**Table of band gaps for crystals of space group R-3m that contain sulfur**

For 6 crystals of space group R-3m that contain sulfur we computed the band gaps with PBEsol+D3(BJ) in GPAW, and the results are collected in the table. We did not relax the structures with the same method. They had been relaxed with PBEsol before these calculations. We list the mean atomic mass as well, but it is fixed by the formula and not computed in these runs. As a rule, PBEsol+D3(BJ) underestimates band gaps compared with measurement.

| crystal | mean atomic mass (u) | band gap (eV) |
|---|---|---|
| AuBiS2 | 118 | 0.0 |
| AgBiS2 | 95 | 0.3 |
| RbBiS2 | 90 | 1.3 |
| KBiS2 | 78 | 1.4 |
| Sn2SeS3 | 69 | 0.7 |
| K4SeS | 45 | 2.2 |

A smaller band gap is usually found in the crystals with a higher mean atomic mass, although not in every case. The tendency does not hold for RbBiS2 and Sn2SeS3. The mean atomic mass of RbBiS2 is higher, 90 u compared with 69 u, but its band gap, 1.3 eV, is larger than that of Sn2SeS3, 0.7 eV. The largest band gap belongs to K4SeS (2.2 eV), the smallest band gap to AuBiS2 (0.0 eV).